In this example, SevenNet 0.13.0 and SevenNet-l3i5 were used to calculate the maximum zone-centre phonon frequency without LO shift and shear modulus for 10 crystals that contain tantalum, and the results are collected in the table below.

```
crystal     structure  max. phonon at Γ, no LO shift (cm⁻¹)  shear modulus (GPa)
LuTaO4         Pmn2_1                                   938                21.89
Li2TaSbO6        P4/m                                   831                94.10
Ti2Ta3NbC6         Pm                                   680               174.36
HfTa3O8          Pmmm                                   620                68.54
ZrTaN2            P-6                                   615               104.42
TaNb2C3          Amm2                                   500               140.50
ZrTa3Si8         Amm2                                   384                59.21
Ta2Co9W         P-3m1                                   274               104.15
TaNb3Se8         P2/m                                   257                42.79
TaWMo2          F-43m                                   160                47.27
```

A quick scan shows that the shear modulus ranges from 21.89 GPa for LuTaO4 up to 174.36 GPa for Ti2Ta3NbC6. Within this table, knowing the maximum zone-centre phonon frequency without LO shift of a crystal does not help to predict its shear modulus in any clear way. Here is another way to group the data. Taking only the 3 crystals that contain niobium, the mean shear modulus is 119.22 GPa. All the others give 71.37 GPa.